### Calculated outward shift of the neighbours, maximum shift of a host atom and defect formation energy for point defects in crystals that contain nitrogen

This table covers 8 point defects in crystals that contain nitrogen. Its columns give the outward shift of the neighbours, maximum shift of a host atom and defect formation energy. The numbers come from SevenNet-l3i5 calculations run in SevenNet.

| crystal | crystal structure | defect | mean outward shift of neighbours (Å) | max. shift of a host atom (Å) | defect formation energy (eV) |
|---|---|---|---|---|---|
| AlIn3SbN3 | Pmm2 | Sb-on-Al antisite, cell of 32 atoms | 0.46 | 0.5 | 1.78 |
| Al2InN3 | Cmc2_1 | In vacancy, cell of 47 atoms | 0.23 | 0.3 | 5.27 |
| NbMoN2 | P-6m2 | Mo-on-Nb antisite, cell of 36 atoms | −0.06 | 0.2 | 0.77 |
| Nb4CN3 | Cm | Nb vacancy (next to 1 C and 5 N), cell of 23 atoms | 0.14 | 0.2 | 3.51 |
| YScInN3 | P3m1 | Y vacancy, cell of 23 atoms | 0.12 | 0.1 | 6.89 |
| NbN | Amm2 | Nb vacancy, −0.75% biaxial strain in the (11-20) plane, cell of 31 atoms | 0.08 | 0.1 | 3.62 |
| Ge2SiN4 | Cc | Si-on-Ge antisite (site 2 of 2), cell of 28 atoms | −0.09 | 0.1 | −2.42 |
| BN | wurtzite | N-on-B antisite, cell of 36 atoms | −0.01 | 0.0 | 4.78 |

The outward shift of the neighbours is largest for the Sb-on-Al antisite in AlIn3SbN3. Its value is 0.46 Å. The outward shift of the neighbours is smallest for the Si-on-Ge antisite in Ge2SiN4. Its value is −0.09 Å. Now compare the outward shift of the neighbours with the maximum shift of a host atom. Crystals with a larger outward shift of the neighbours mostly have a larger maximum shift of a host atom as well. This is a tendency, not a strict rule. Not every crystal follows this trend. Compare the Y vacancy in YScInN3 with the Mo-on-Nb antisite in NbMoN2. The Y vacancy in YScInN3 has the larger outward shift of the neighbours of the two, 0.12 Å against −0.06 Å. Yet its maximum shift of a host atom is smaller, 0.1 Å against 0.2 Å. The N-on-B antisite in BN and the Si-on-Ge antisite in Ge2SiN4 give a further exception. Look first at the outward shift of the neighbours. The N-on-B antisite in BN has −0.01 Å, and the Si-on-Ge antisite in Ge2SiN4 has −0.09 Å. Now look at the maximum shift of a host atom. The N-on-B antisite in BN has 0.0 Å, and the Si-on-Ge antisite in Ge2SiN4 has 0.1 Å. So the maximum shift of a host atom of the N-on-B antisite in BN is smaller, even though its outward shift of the neighbours is larger. Take the 3 crystals that contain indium. Their outward shift of the neighbours averages 0.27 Å. The other crystals average 0.01 Å. We treat only neutral defects. The defect energies are given for exchange of atoms with the pure elements.